This table covers 8 crystals of space group P3m1 that contain tungsten. Their volume per atom, elastic constant C33 and bulk modulus were calculated in UPET 0.3.1 at the PET-OMat-S level.

```
crystal     volume per atom (Å³)  C33 (GPa)  bulk modulus (GPa)
Ta4WCN4                     10.9     693.18               332.7
HfWCN                       11.3     708.32               299.3
TiTa2WC2N2                  10.9     562.34               289.6
RuWN2                       11.5     564.91               237.7
TiTa2Co8W                   12.4     353.76               209.1
Ta2WMoP4                    15.2     472.37               207.4
NiPd2WSi2                   13.7     315.13               181.1
Cr3Al2WC2                   11.8     312.68               176.3
```

On the whole, entries whose elastic constant C33 is higher also show a higher bulk modulus. HfWCN runs against this trend: its elastic constant C33 is higher than that of Ta4WCN4 (708.32 GPa against 693.18 GPa), yet its bulk modulus, at 299.3 GPa, is lower than the 332.7 GPa of Ta4WCN4. In this set, the elastic constant C33 is highest for HfWCN (708.32 GPa) and lowest for Cr3Al2WC2 (312.68 GPa).

Calculations of this kind do not show whether all of these crystals can be made, and some exist only on paper.